### Band gap, energy above the bulk and mean nearest-neighbour distance in a set of single layers

Below are 11 single layers. Their band gap, energy above the bulk and mean nearest-neighbour distance come from r2SCAN+D4 calculations carried out in the unnamed code.

| crystal | band gap (eV) | energy above the bulk (J/m²) | mean nearest-neighbour distance (Å) |
|---|---|---|---|
| AlCl3 | 6.313 | 0.16 | 2.32 |
| GaSe | 2.573 | 0.23 | 2.44 |
| Ga3InSe4 | 2.269 | 0.22 | 2.47 |
| In2SeS | 2.114 | 0.21 | 2.58 |
| CdCl2 | 4.702 | 0.16 | 2.64 |
| Hg2AsI | 0.000 | 0.24 | 2.68 |
| In2TeSe | 1.595 | 0.20 | 2.74 |
| Bi4SeS5 | 1.347 | 0.24 | 2.78 |
| MgCdI4 | 2.805 | 0.15 | 2.95 |
| Sb2Te3 | 0.933 | 0.26 | 3.03 |
| Bi2Te3 | 1.154 | 0.24 | 3.10 |

The energy above the bulk and the band gap tend to move in opposite directions: a higher energy above the bulk usually means a smaller band gap. GaSe and In2TeSe go against this tendency: GaSe has the higher energy above the bulk (0.23 J/m² against 0.20 J/m²), yet its band gap, 2.573 eV, is larger than that of In2TeSe, 1.595 eV.